This table covers 9 hydrogen vacancies. For each, it gives the defect formation energy, outward shift of the neighbours and maximum shift of a host atom. We calculated them with PBEsol in VASP.

\begin{tabular}{lrrrrr}
\hline
crystal & crystal structure & defect & defect formation energy (eV) & mean outward shift of neighbours (Å) & max. shift of a host atom (Å) \\
\hline
NaAl3H6Se2O14 & R-3m & H vacancy, cell of 25 atoms & 3.221 & 0.179 & 0.2 \\
CdGeH2O4 & Pm & H vacancy (site 2 of 2), cell of 31 atoms & 2.684 & 0.109 & 0.2 \\
KPH2SO3 & Cm & H vacancy, cell of 31 atoms & 2.437 & 0.258 & 0.3 \\
Mg2FeH6 & Fm-3m & H vacancy, cell of 35 atoms & 1.485 & 0.004 & 0.1 \\
KMgH3 & cubic perovskite & H vacancy, cell of 39 atoms & 1.380 & 0.009 & 0.0 \\
LiSrH3 & cubic perovskite & H vacancy, cell of 39 atoms & 1.345 & 0.019 & 0.0 \\
LiH & rock salt & H vacancy, cell of 53 atoms & 0.575 & 0.052 & 0.1 \\
CeY2H9 & P-3m1 & H vacancy (next to 1 Ce, 10 H and 3 Y), cell of 35 atoms & 0.319 & -0.171 & 0.8 \\
La2H5 & I4\_1/amd & H vacancy (12-fold site), cell of 27 atoms & -0.338 & -0.202 & 2.3 \\
\hline
\end{tabular}

The defect formation energy and the outward shift of the neighbours tend to rise together. A higher defect formation energy usually goes with a larger outward shift of the neighbours. The H vacancy in Mg2FeH6 and the H vacancy in LiH go against this trend. The H vacancy in Mg2FeH6 has the higher defect formation energy of the two, 1.485 eV against 0.575 eV. Yet its outward shift of the neighbours is smaller: 0.004 Å against 0.052 Å. The smallest outward shift of the neighbours belongs to the H vacancy in La2H5 (−0.202 Å). The largest belongs to the H vacancy in KPH2SO3 (0.258 Å). We can split the table in two. The 3 crystals that contain oxygen average 0.182 Å in outward shift of the neighbours. The others average −0.048 Å.

The energies are for neutral defects. Atoms are taken from or given to the pure elements.